Calculated outward shift of the neighbours and maximum shift of a host atom are given here for 13 tin vacancies. The method is GFN1-xTB, and the program is tblite 0.8.0.

```
crystal   crystal structure                                                defect  mean outward shift of neighbours (Å)  max. shift of a host atom (Å)
Si2GeSn               P-6m2                          Sn vacancy, cell of 31 atoms                                 -0.23                            0.7
Ge5Sn3                  R3m            Sn vacancy (site 1 of 3), cell of 31 atoms                                 -0.29                            0.4
SiGe6Sn3                R3m            Sn vacancy (site 3 of 3), cell of 29 atoms                                 -0.33                            0.4
SiGe7Sn4               P3m1            Sn vacancy (site 3 of 4), cell of 35 atoms                                 -0.43                            0.5
GeSn            zinc blende                          Sn vacancy, cell of 31 atoms                                 -0.44                            0.4
Si3GeSn2               P3m1            Sn vacancy (site 2 of 2), cell of 23 atoms                                 -0.44                            0.7
Si5GeSn2               Cmm2                          Sn vacancy, cell of 31 atoms                                 -0.47                            0.7
Si7Sn                  Pmm2                          Sn vacancy, cell of 31 atoms                                 -0.49                            0.6
Si5Sn                 I-4m2                          Sn vacancy, cell of 29 atoms                                 -0.55                            0.6
Ge8Sn3C                  Pm  Sn vacancy (next to 2 Ge and 2 Sn), cell of 23 atoms                                 -0.68                            2.0
SiSn                   R-3m  Sn vacancy (next to 3 Si and 1 Sn), cell of 31 atoms                                 -0.79                            0.9
SiSn3                 P-4m2           Sn vacancy (next to 4 Sn), cell of 31 atoms                                 -0.84                            0.8
Sn                  diamond                          Sn vacancy, cell of 31 atoms                                 -0.88                            0.9
```

At -0.23 Å, the Sn vacancy in Si2GeSn has the largest outward shift of the neighbours in the table. At the other end stands the Sn vacancy in Sn, with -0.88 Å. Where the maximum shift of a host atom is larger, the outward shift of the neighbours is usually smaller. One exception is the Sn vacancy in Si2GeSn. Its maximum shift of a host atom of 0.7 Å exceeds the 0.4 Å of the Sn vacancy in GeSn. Its outward shift of the neighbours, -0.23 Å, is nevertheless larger than the -0.44 Å of the Sn vacancy in GeSn. Split the table by whether the crystals contain germanium. The 8 that do have a mean outward shift of the neighbours of -0.41 Å. The others have a mean of -0.71 Å.